For 15 crystals of space group R-3m, the mean nearest-neighbour distance, density and formation energy were calculated with PBE, using VASP, and are given below.

\begin{tabular}{lrrr}
\hline
crystal & mean nearest-neighbour distance (Å) & density (g/cm³) & formation energy (eV/atom) \\
\hline
Zr4HfN5 & 2.281 & 8.46 & -1.76 \\
BaPb3 & 3.427 & 9.04 & -0.39 \\
ZrHf2Ti2N5 & 2.204 & 9.29 & -1.72 \\
ScNb & 3.058 & 5.60 & 0.22 \\
PbSnS2 & 2.948 & 6.22 & -0.47 \\
Ni3Cu3Si2 & 2.428 & 7.69 & -0.22 \\
Li2VCo3O8 & 1.912 & 4.67 & -1.64 \\
Zr2Ti4NbN7 & 2.178 & 6.38 & -1.61 \\
Sc8AlBN10 & 2.186 & 4.20 & -1.44 \\
Zn3Au & 2.746 & 10.23 & -0.05 \\
TiNbN2 & 2.148 & 6.87 & -1.38 \\
RbBiO2 & 2.583 & 7.06 & -1.25 \\
ZnAl & 2.774 & 4.83 & 0.01 \\
Y2Sc5N7 & 2.310 & 4.78 & -1.82 \\
Mg2Ni3B & 2.334 & 5.51 & -0.22 \\
\hline
\end{tabular}

The largest mean nearest-neighbour distance in the table, 3.427 Å, was found for BaPb3. The smallest, 1.912 Å, was found for Li2VCo3O8. In most cases, a higher formation energy went with a larger mean nearest-neighbour distance. The tendency did not hold for TiNbN2 and Y2Sc5N7. TiNbN2 had a formation energy of -1.38 eV/atom and a mean nearest-neighbour distance of 2.148 Å, while Y2Sc5N7 had -1.82 eV/atom and 2.310 Å, so the higher formation energy came with the smaller mean nearest-neighbour distance.

Measured volumes are usually slightly smaller than those from PBE, so the densities from PBE tend to be slightly too low.